## Calculated mean nearest-neighbour distance and birefringence of crystals that contain oxygen

The following table gives mean nearest-neighbour distance and birefringence for 12 crystals that contain oxygen. The values were obtained from r2SCAN+D3(BJ)-ATM calculations performed with the unnamed code.

\begin{tabular}{lrrr}
\hline
crystal & structure & mean nearest-neighbour distance (Å) & birefringence, extraordinary less ordinary index \\
\hline
SiO2 & P3\_221 & 1.6111 & 0.01 \\
BaTiO3 & R3m & 2.0553 & -0.10 \\
LaAlO3 & R-3c & 2.0234 & -0.01 \\
TiO2 & I4\_1/amd & 1.9298 & -0.09 \\
ScAlO3 & R-3c & 1.9070 & -0.09 \\
TiO2 & rutile & 1.9457 & 0.22 \\
BaZrO3 & cubic perovskite & 2.2722 & 0.00 \\
Ba2TiSnO6 & Fm-3m & 2.1660 & 0.00 \\
TiSnO4 & I4\_1md & 1.9678 & 0.15 \\
SnO2 & P3\_221 & 1.9455 & 0.04 \\
SrTiO3 & cubic perovskite & 2.1107 & 0.00 \\
Ba2ZrTiO6 & Fm-3m & 2.1767 & 0.00 \\
\hline
\end{tabular}

The highest birefringence in the table belongs to TiO2 (rutile) (0.22). The lowest belongs to BaTiO3 (-0.10). Within this set, the birefringence shows no consistent dependence on the mean nearest-neighbour distance. TiO2 (I4_1/amd) (mean nearest-neighbour distance 1.9298 Å, birefringence -0.09) and TiO2 (rutile) (mean nearest-neighbour distance 1.9457 Å, birefringence 0.22) are nearly matched in the first property and distinct in the second.